For 11 single layers I give here the electron affinity, mean nearest-neighbour distance, band gap and ionisation energy. The values come from my own calculations with LDA, run in CP2K.

```json
[
  {"crystal": "CdF2", "electron affinity (eV)": 5.34, "mean nearest-neighbour distance (Å)": 2.235, "band gap (eV)": 3.675, "ionisation energy (eV)": 9.02},
  {"crystal": "CrSnTe3", "electron affinity (eV)": 4.90, "mean nearest-neighbour distance (Å)": 2.719, "band gap (eV)": 0.256, "ionisation energy (eV)": 5.16},
  {"crystal": "CrGeTe3", "electron affinity (eV)": 4.86, "mean nearest-neighbour distance (Å)": 2.564, "band gap (eV)": 0.299, "ionisation energy (eV)": 5.16},
  {"crystal": "Bi2Sb4Te3Se6", "electron affinity (eV)": 4.81, "mean nearest-neighbour distance (Å)": 2.850, "band gap (eV)": 0.711, "ionisation energy (eV)": 5.52},
  {"crystal": "CrSiTe3", "electron affinity (eV)": 4.74, "mean nearest-neighbour distance (Å)": 2.503, "band gap (eV)": 0.446, "ionisation energy (eV)": 5.19},
  {"crystal": "MnBi2Te2Se2", "electron affinity (eV)": 4.62, "mean nearest-neighbour distance (Å)": 2.828, "band gap (eV)": 0.494, "ionisation energy (eV)": 5.12},
  {"crystal": "BAs", "electron affinity (eV)": 4.28, "mean nearest-neighbour distance (Å)": 1.926, "band gap (eV)": 0.740, "ionisation energy (eV)": 5.02},
  {"crystal": "GeAsSe", "electron affinity (eV)": 3.67, "mean nearest-neighbour distance (Å)": 2.369, "band gap (eV)": 1.974, "ionisation energy (eV)": 5.64},
  {"crystal": "Bi", "electron affinity (eV)": 3.67, "mean nearest-neighbour distance (Å)": 2.969, "band gap (eV)": 0.777, "ionisation energy (eV)": 4.44},
  {"crystal": "Sn2SeS", "electron affinity (eV)": 3.63, "mean nearest-neighbour distance (Å)": 2.605, "band gap (eV)": 0.925, "ionisation energy (eV)": 4.55},
  {"crystal": "PbTe", "electron affinity (eV)": 3.61, "mean nearest-neighbour distance (Å)": 2.937, "band gap (eV)": 1.065, "ionisation energy (eV)": 4.67}
]
```

Where one crystal has a higher ionisation energy than another, its electron affinity is usually larger too. Compare GeAsSe and CrSnTe3. Although the ionisation energy of GeAsSe (5.64 eV) is higher than that of CrSnTe3 (5.16 eV), the electron affinity of GeAsSe (3.67 eV) is smaller than that of CrSnTe3 (4.90 eV). Of the crystals listed, CdF2 has the highest ionisation energy, 9.02 eV, and Bi the lowest, 4.44 eV.